Crystals that contain gallium: elastic constant C13, Debye temperature and bulk modulus

Below are elastic constant C13, Debye temperature and bulk modulus of 10 crystals that contain gallium. None of the values is measured. They were computed in SevenNet with SevenNet-l3i5.

| crystal | structure | C13 (GPa) | elastic Debye temperature (K) | bulk modulus (GPa) |
|---|---|---|---|---|
| Sc4GaN5 | I4/mmm | 129.7 | 761.71 | 198.5 |
| GaN | wurtzite | 86.7 | 583.36 | 175.1 |
| LuGa2InO6 | P-3m1 | 127.8 | 461.78 | 167.1 |
| Ga2CO | P3m1 | 79.5 | 447.65 | 133.6 |
| GaIn3O6 | R-3 | 64.5 | 420.03 | 121.9 |
| Y2GaN3 | P3m1 | 113.6 | 262.28 | 113.2 |
| Al3Ga3SbAs5 | P3m1 | 37.0 | 287.07 | 58.8 |
| Al3GaSe6 | R-3 | 25.0 | 256.87 | 51.5 |
| GaInBi2 | P-4m2 | 32.4 | 121.09 | 38.0 |
| GaInBi2 | P4_2/nmc | 24.8 | 67.02 | 27.7 |

No crystal here exceeds Sc4GaN5 in elastic constant C13, at 129.7 GPa. None falls below GaInBi2 (P4_2/nmc), at 24.8 GPa. The elastic constant C13 and the bulk modulus tend to rise together. Crystals with a higher elastic constant C13 mostly have a higher bulk modulus. Y2GaN3 and Ga2CO form an exception. Y2GaN3 has a higher elastic constant C13 (113.6 GPa against 79.5 GPa). Its bulk modulus is lower all the same (113.2 GPa against 133.6 GPa). Split the table by whether the crystals contain nitrogen. The 3 that do average 110.0 GPa in elastic constant C13. The rest average 55.9 GPa.